A look at density, minimum direct gap and volume per atom in crystals of space group P6_3/mmc

Collected below are 12 crystals of space group P6_3/mmc and their density, minimum direct gap and volume per atom, each value the result of an LDA calculation in GPAW.

| crystal | density (g/cm³) | minimum direct gap (eV) | volume per atom (Å³) |
|---|---|---|---|
| InSe | 5.76 | 0.303 | 27.9 |
| InS | 4.90 | 0.746 | 24.9 |
| Na3As | 2.56 | 0.185 | 23.3 |
| ScInS3 | 3.87 | 1.054 | 22.0 |
| Li3Bi | 4.84 | 1.108 | 19.7 |
| Li3P | 1.54 | 2.004 | 13.9 |
| ScAgO2 | 5.89 | 2.655 | 13.0 |
| BaCO3 | 5.03 | 4.041 | 13.0 |
| ScInO3 | 5.61 | 2.552 | 12.3 |
| MgO | 3.13 | 3.494 | 10.7 |
| AlInO3 | 5.93 | 2.843 | 10.6 |
| AlCuO2 | 5.25 | 2.542 | 9.7 |

BaCO3 tops the list for minimum direct gap with 4.041 eV, while Na3As comes last with 0.185 eV. As a rule, the minimum direct gap falls as the volume per atom rises in this table. The tendency has exceptions, among them BaCO3 and AlCuO2. Although the volume per atom of BaCO3 is larger, at 13.0 Å³ against 9.7 Å³, its minimum direct gap is larger: 4.041 eV against 2.542 eV. Calculations with LDA generally underestimate volumes a little, leaving densities a little too high.